Here you'll find 14 crystals that contain aluminium. For each, the formation energy, volume per atom, minimum direct gap and density were calculated with PBE in GPAW.

```
crystal	formation energy (eV/atom)	volume per atom (Å³)	minimum direct gap (eV)	density (g/cm³)
Hf2VAlO8 (I-4)	-2.952	10.516	1.786	7.407
La2LuAlO6 (P4/mmm)	-3.094	13.325	1.369	7.175
AlAuAsBr (R3m)	-0.352	26.872	0.876	5.852
SrLaAlO4 (I4mm)	-3.109	13.000	3.345	5.794
SrAl2SnO6 (Imm2)	-2.441	10.845	1.315	5.455
Al2GeSnO6 (R3)	-2.010	10.690	1.976	5.302
AlInCdTe4 (I-4)	-0.429	34.946	1.267	5.190
Al2Ga2SbAs3 (P-4m2)	-0.315	25.349	0.562	4.421
LuAl2GaS6 (R3)	-1.102	19.538	1.792	4.173
NbAlCd2S6 (R3)	-0.753	21.633	1.048	4.122
AlGa3SbP3 (R3m)	-0.337	23.200	0.540	4.034
Al4InAs2P3 (Cm)	-0.501	22.867	1.444	3.380
AlCuS2 (P6_3/mmc)	-0.721	19.014	1.668	3.376
AlGaS3 (C2/m)	-0.827	19.553	1.309	3.276
```

SrLaAlO4 comes out on top for minimum direct gap with 3.345 eV, while AlGa3SbP3 sits at the bottom with 0.540 eV. On the whole, a larger minimum direct gap goes along with a lower formation energy in this table.

LuAl2GaS6 doesn't follow this tendency: its minimum direct gap is larger than that of La2LuAlO6 (1.792 eV against 1.369 eV), yet its formation energy is higher (-1.102 eV/atom against -3.094 eV/atom). The 5 crystals that contain oxygen have a mean minimum direct gap of 1.958 eV, the others one of 1.167 eV.